**Distance to the site's neighbours and change in volume per atom, calculated for zirconium-doped crystals that contain antimony**

Using r2SCAN in the unnamed plane-wave code, the distance to the site's neighbours and change in volume per atom were calculated for 8 zirconium-doped crystals that contain antimony, and the results are tabulated below.

| crystal | crystal structure | defect | mean distance to neighbours (Å) | change in volume (%) |
|---|---|---|---|---|
| La5Sb3 | P6_3/mcm | Zr-doped, cell of 32 atoms | 3.2780 | -1.8 |
| LaZnSbS | P4/nmm | Zr-doped, cell of 32 atoms | 2.4942 | -1.5 |
| Lu4Sb3P | Pm-3m | Zr-doped, cell of 32 atoms | 2.9304 | -1.1 |
| ScPtSb | half-Heusler | Zr-doped, cell of 48 atoms | 2.7242 | 0.2 |
| InSb | zinc blende | Zr-doped, cell of 32 atoms | 2.8365 | 0.7 |
| HfTi2Pt4Sb4 | I-42m | Zr-doped, cell of 44 atoms | 2.7119 | 0.7 |
| ScGaInSb3 | I4mm | Zr-doped, cell of 30 atoms | 2.8643 | 1.6 |
| GaSb | zinc blende | Zr-doped, cell of 32 atoms | 2.8163 | 2.0 |

Values of change in volume per atom range from -1.8 % for Zr-doped La5Sb3 to 2.0 % for Zr-doped GaSb. The change in volume per atom does not follow the distance to the site's neighbours in any clear way here.